For 8 germanium vacancies I have put together the outward shift of the neighbours and defect formation energy below. None of these numbers are measured. They come from MACE-MPA-0 calculations run in MACE 0.3.16.

```
crystal     crystal structure                                                defect  mean outward shift of neighbours (Å)  defect formation energy (eV)
GeSnO4                 P2_1/c                          Ge vacancy, cell of 35 atoms                                  0.10                        10.790
HfGeO4                   Cmmm                          Ge vacancy, cell of 23 atoms                                  0.25                        10.163
Si3Ge3N8                 R-3m            Ge vacancy (4-fold site), cell of 27 atoms                                  0.09                         5.500
Si3Ge                    P3m1            Ge vacancy (site 4 of 4), cell of 47 atoms                                 -0.29                         2.761
SiGe                     P3m1            Ge vacancy (site 4 of 4), cell of 31 atoms                                 -0.19                         2.590
Ta10Si3Ge3               Fmm2  Ge vacancy (next to 1 Si and 8 Ta), cell of 31 atoms                                 -0.07                         2.198
Ge5Sn                    P3m1            Ge vacancy (site 3 of 5), cell of 23 atoms                                 -0.30                         1.706
SiGe6                    R-3m            Ge vacancy (site 2 of 6), cell of 55 atoms                                 -0.34                         1.688
```

On the whole, the defect formation energy goes up with the outward shift of the neighbours: where the outward shift of the neighbours is larger, the defect formation energy is mostly higher too. An example that does not fit is the Ge vacancy in Ta10Si3Ge3, whose outward shift of the neighbours of -0.07 Å is larger than the -0.29 Å of the Ge vacancy in Si3Ge, while its defect formation energy, at 2.198 eV, is lower than the 2.761 eV of the Ge vacancy in Si3Ge. Of the crystals in the table, the Ge vacancy in HfGeO4 has the largest outward shift of the neighbours (0.25 Å) and the Ge vacancy in SiGe6 the smallest outward shift of the neighbours (-0.34 Å). All defects here are neutral. Their energies are for atoms exchanged with the pure elements.